## Computed gap between filled and empty levels and maximum atomic spin moment for a set of point defects in crystals that contain magnesium

Listed below are 8 point defects in crystals that contain magnesium with their gap between filled and empty levels and maximum atomic spin moment. All values were computed with vdW-DF-C09 using SIESTA 5.4.2. All structures had been relaxed with PBEsol before these calculations.

| crystal | crystal structure | defect | gap between filled and empty levels (eV) | max. spin moment of an atom (μB) |
|---|---|---|---|---|
| MgCdSeS | R3m | P-doped, cell of 28 atoms | 0.079 | 0.52 |
| Mg2VBr6 | P-31m | Mn-doped, cell of 27 atoms | 0.716 | 4.53 |
| Mg4Se3S | Pm | Sb-doped, cell of 32 atoms | 0.349 | 0.57 |
| MgZnCd2O4 | Pm | Cd vacancy (site 2 of 2), cell of 31 atoms | 0.000 | 0.28 |
| Mg2OsH6 | Fm-3m | Na-doped, cell of 36 atoms | 0.000 | 0.21 |
| MgTiB2O6 | R-3 | B vacancy, cell of 39 atoms | 0.000 | 0.56 |
| Mg3CdO4 | Amm2 | Ag-doped, cell of 32 atoms | 0.056 | 0.36 |
| MgZn3O4 | Pm | 6.25% N | 0.000 | 0.51 |

Sb-doped Mg4Se3S and the B vacancy in MgTiB2O6 have nearly the same maximum atomic spin moment, 0.57 μB and 0.56 μB, but clearly different gaps between filled and empty levels, 0.349 eV and 0.000 eV. The maximum atomic spin moment and the gap between filled and empty levels broadly increase together across the table. An exception is the B vacancy in MgTiB2O6. With a larger maximum atomic spin moment than Ag-doped Mg3CdO4 (0.56 μB and 0.36 μB), it has the smaller gap between filled and empty levels (0.000 eV and 0.056 eV).